For 15 crystals that contain silver, the volume per atom and density shown below come from calculations with MACE-MPA-0, run in MACE. The mean atomic mass is not a result of the calculations. It follows directly from the chemical formula.

| crystal | mean atomic mass (u) | volume per atom (Å³) | density (g/cm³) |
|---|---|---|---|
| Li2AlAg (F-43m) | 37.18 | 15.6 | 4.0 |
| CuAg2O3 (C2/c) | 54.55 | 13.5 | 6.7 |
| LiTa2AgO6 (R3) | 57.27 | 11.9 | 8.0 |
| Hf2AlAgO6 (P4/mmm) | 58.78 | 13.3 | 7.3 |
| Ag3SnP7 (P2_1/m) | 59.92 | 20.6 | 4.8 |
| Li3Ga2Ag3 (P-6m2) | 60.48 | 16.4 | 6.1 |
| InAgO (P4_222) | 79.56 | 21.2 | 6.2 |
| Ta2CuAgS4 (P3m1) | 82.69 | 17.7 | 7.8 |
| AlAg4 (R-3m) | 91.69 | 17.5 | 8.7 |
| AgSe (zinc blende) | 93.42 | 27.7 | 5.6 |
| Zr3Ag (Cu3Au type) | 95.39 | 21.3 | 7.4 |
| NiAg3 (Cu3Au type) | 95.58 | 16.3 | 9.7 |
| Ag2Sn (antifluorite) | 111.48 | 23.6 | 7.8 |
| AgAuSn3 (C2) | 132.19 | 24.3 | 9.0 |
| AgAu5 (R32) | 182.12 | 18.1 | 16.7 |

Looking at volume per atom alone, AgSe leads with 27.7 Å³, and LiTa2AgO6 trails with 11.9 Å³. Where the mean atomic mass is higher, the volume per atom is mostly larger too. Not every pair fits. With a mean atomic mass of 95.58 u, NiAg3 is ahead of Ag3SnP7 at 59.92 u, but its volume per atom of 16.3 Å³ is smaller than the 20.6 Å³ of Ag3SnP7. The comparison of AgAu5 with AgSe runs against the trend as well. Although AgAu5 has the higher mean atomic mass (182.12 u versus 93.42 u), the volume per atom of AgAu5, at 18.1 Å³, is smaller than the 27.7 Å³ found for AgSe. Split the table in two. The 3 crystals that contain tin average 22.8 Å³ in volume per atom, the remainder 17.5 Å³. Hf2AlAgO6 and Ag3SnP7 have nearly the same mean atomic mass, 58.78 u and 59.92 u, but clearly different volumes per atom: 13.3 Å³ and 20.6 Å³.

Some of these crystals exist only on paper, and calculations of this kind cannot show which of them can be made.